For 10 crystals that contain silver, the table gives the density of states near the Fermi level, density and mean nearest-neighbour distance as calculated with PW91 in SIESTA.

```
crystal   structure  DOS within 0.2 eV of the Fermi level (states/eV per atom)  density (g/cm³)  mean nearest-neighbour distance (Å)
InAg         P4/mmm                                                      0.349            8.640                               3.0889
ScAg      CsCl type                                                      0.843            6.300                               2.9686
CuAg5Sn2       Pmm2                                                      0.285            9.270                               2.9221
AgAu         P4/mmm                                                      0.245           14.079                               2.9186
ScAg2        I4/mmm                                                      0.406            7.692                               2.9145
CuAg2Sn        Pmm2                                                      0.273            9.165                               2.8699
TiAg      CsCl type                                                      0.880            7.327                               2.8407
CoAg2Sn        Pmm2                                                      0.779            9.236                               2.7207
AlNiCuAg      F-43m                                                      0.444            7.748                               2.6155
YAg2B2C      I4/mmm                                                      0.261            6.707                               1.9755
```

Across these crystals, the mean nearest-neighbour distance gives no clear indication of the density. The mean nearest-neighbour distance hardly separates AgAu from ScAg2, at 2.9186 Å and 2.9145 Å, while the density does, at 14.079 g/cm³ and 7.692 g/cm³. In the table, the largest mean nearest-neighbour distance belongs to InAg (3.0889 Å) and the smallest mean nearest-neighbour distance to YAg2B2C (1.9755 Å).